# Table of mean nearest-neighbour distance, minimum direct gap, electron affinity and surface energy for films with (110) faces that contain sulfur

This table covers 13 films with (110) faces that contain sulfur. For each crystal it gives the mean nearest-neighbour distance, minimum direct gap, electron affinity and surface energy. The values come from calculations with PBEsol, run in Quantum ESPRESSO.

```
crystal       crystal structure    film  mean nearest-neighbour distance (Å)  minimum direct gap (eV)  electron affinity (eV)  surface energy (J/m²)
Cu4SO(110)                P-43m   6.4 Å                                 1.92                     0.98                     4.6                   0.66
Zn3SO2(110)              Cmc2_1  10.2 Å                                 2.00                     1.75                     4.7                   0.67
Zn2SO(110)               P4/mmm   9.5 Å                                 2.18                     1.44                     4.9                  -0.08
ZnS(110)            zinc blende  15.1 Å                                 2.29                     2.28                     3.8                   0.53
CdZnS2(110)               I-42d   7.9 Å                                 2.33                     1.97                     4.1                   0.47
PtSnS4(110)                Imma   5.1 Å                                 2.35                     0.38                     5.3                   0.60
CdS(110)            zinc blende  10.3 Å                                 2.48                     1.52                     4.4                   0.43
HgS(110)            zinc blende  14.6 Å                                 2.50                     0.27                     5.2                   0.24
MgS(110)              rock salt   9.2 Å                                 2.51                     1.43                     3.5                   1.05
PbS(110)              rock salt   4.2 Å                                 2.70                     1.92                     3.1                   0.28
Pb5TeS4(110)               I4/m  13.4 Å                                 2.77                     0.86                     3.5                   0.35
Pb3SeS2(110)             I4/mmm   9.0 Å                                 2.88                     0.80                     3.6                   0.30
BaS(110)              rock salt  15.7 Å                                 3.09                     1.67                     2.2                   0.72
```

The table shows a tendency. The mean nearest-neighbour distance mostly falls as the electron affinity grows. PtSnS4(110) and Cu4SO(110) form an exception. PtSnS4(110) has the larger electron affinity of the two, with 5.3 eV against 4.6 eV. Its mean nearest-neighbour distance, however, is larger, with 2.35 Å against 1.92 Å. The mean nearest-neighbour distance ranges from 1.92 Å for Cu4SO(110) to 3.09 Å for BaS(110).